**Calculated effective hole mass and band gap for crystals that contain oxygen**

We calculated the effective hole mass and band gap of 13 crystals that contain oxygen with PBEsol+D3. The calculations were run in SIESTA, and the results are collected in the table below. Before these calculations, the structures had been relaxed with another method, r2SCAN. The mean atomic mass needs no calculation of this kind, since it is fixed by the formula of each crystal.

| crystal | structure | hole mass (mₑ) | band gap (eV) | mean atomic mass (u) |
|---|---|---|---|---|
| RbSn2Sb3O12 | R-3 | 5.3 | 1.783 | 48.90 |
| RbSn2N3O12 | R-3 | 2.7 | 2.475 | 30.94 |
| AlInO3 | R3c | 2.6 | 2.388 | 37.96 |
| SrPbO3 | P6_3mc | 2.3 | 1.308 | 68.56 |
| K2CaC2O6 | R-3m | 2.2 | 4.363 | 21.66 |
| SiCO4 | I4_1md | 1.9 | 4.845 | 17.35 |
| SiGe2SnO8 | C2/m | 1.4 | 1.709 | 35.00 |
| ZnSnO2 | Pmmn | 0.7 | 0.570 | 54.02 |
| MgZn3O4 | Amm2 | 0.6 | 1.401 | 35.56 |
| MgZn3O4 | Pm | 0.6 | 1.252 | 35.56 |
| MgZn2CdO4 | Pm | 0.5 | 0.879 | 41.43 |
| MgZnCd2O4 | Amm2 | 0.4 | 0.589 | 47.31 |
| MgCd3O4 | Amm2 | 0.2 | 0.309 | 53.19 |

Among these crystals the effective hole mass is largest for RbSn2Sb3O12 and smallest for MgCd3O4, with values of 5.3 mₑ and 0.2 mₑ. As a rule, crystals with a larger band gap also have a larger effective hole mass, though the tendency is not strict. One exception is SiCO4. Its band gap is larger than that of RbSn2Sb3O12 (4.845 eV against 1.783 eV), yet its effective hole mass is smaller (1.9 mₑ against 5.3 mₑ). A mean effective hole mass of 0.5 mₑ is found for the 5 crystals that contain magnesium, against 2.4 mₑ for all other crystals in the table.